### Table of density and formation energy for crystals that contain lutetium

UPET was used to calculate density and formation energy at the PET-OMAD-S level for 11 crystals that contain lutetium, and the table reports the values obtained.

| crystal | density (g/cm³) | formation energy (eV/atom) |
|---|---|---|
| LaLuIr6B4 (P6/mmm) | 15.6 | -0.622 |
| LuPtBi (P-43m) | 12.9 | -0.761 |
| LuAlCdC2 (P-4m2) | 7.2 | 0.494 |
| LuYGaN3 (Imm2) | 8.5 | -1.123 |
| Lu2Pt2BiSb (R3m) | 12.8 | -1.056 |
| LuAl6Cu6 (Immm) | 6.6 | -0.337 |
| LuPtSn (P-62m) | 13.3 | -1.077 |
| LuSe (zinc blende) | 7.3 | -1.181 |
| LuBr2 (fluorite) | 7.1 | -1.283 |
| LuI2 (fluorite) | 7.1 | -0.954 |
| LuNbSi2 (Pmc2_1) | 8.0 | -0.701 |

The highest density in the table belongs to LaLuIr6B4 (15.6 g/cm³), the lowest to LuAl6Cu6 (6.6 g/cm³). From these data, no systematic connection between formation energy and density can be stated. Of the crystals in the table, 3 contain platinum. Their mean density is 13.0 g/cm³, compared with 8.4 g/cm³ for the others.